Calculations with PBEsol in SIESTA supplied the maximum atomic spin moments shown below for 9 crystals that contain titanium. The mean atomic mass is not a calculated result but follows directly from the formula.

| crystal | structure | mean atomic mass (u) | max. spin moment of an atom (μB) |
|---|---|---|---|
| TiAg3 | P6_3/mmc | 92.9 | 0.71 |
| TiAlAg2 | P4/mmm | 72.6 | 0.78 |
| Hf2TiTaO8 | P2 | 59.5 | 0.62 |
| HfTiMo2O8 | P2 | 45.5 | 1.46 |
| TiCr3Cu2S8 | R-3m | 42.0 | 2.58 |
| TiCr2S4 | C2/m | 40.0 | 2.63 |
| TiRuO4 | P2_1/c | 35.5 | 0.28 |
| TiNbO4 | P-4m2 | 34.1 | 0.46 |
| TiFe3O6 | R3 | 31.1 | 3.68 |

The mean atomic mass and the maximum atomic spin moment show no clear relation in this table. The maximum atomic spin moment is largest for TiFe3O6 and smallest for TiRuO4, the two values being 3.68 μB and 0.28 μB.